# The density, lattice parameter a and formation energy of crystals of space group P-43m that contain gold, calculated

Listed below are 9 crystals of space group P-43m that contain gold with their density, lattice parameter a and formation energy. All values were calculated with PBEsol, using VASP.

| crystal | density (g/cm³) | a (Å) | formation energy (eV/atom) |
|---|---|---|---|
| Au4PF | 10.6 | 5.084 | 0.0491 |
| Au4BrN | 11.1 | 5.096 | 0.5673 |
| TaAu3S4 | 7.4 | 5.862 | -0.3560 |
| Al5Ga3Au4 | 8.6 | 6.014 | -0.3817 |
| Al3Ga5Au4 | 9.2 | 6.033 | -0.3256 |
| MnInNiAu | 11.4 | 6.274 | -0.0139 |
| Cu7Ag4AuSn4 | 10.2 | 6.319 | 0.0314 |
| LiAuSb | 8.3 | 6.385 | -0.2151 |
| YScGaAu | 8.1 | 6.895 | -0.7201 |

The formation energy ranges from -0.7201 eV/atom for YScGaAu to 0.5673 eV/atom for Au4BrN. The density and the formation energy broadly rise together in this table. One exception: MnInNiAu has a higher density than Au4PF, 11.4 g/cm³ against 10.6 g/cm³, but a lower formation energy, -0.0139 eV/atom against 0.0491 eV/atom.

These calculations say nothing about whether each crystal can be made. Some have only ever existed on paper.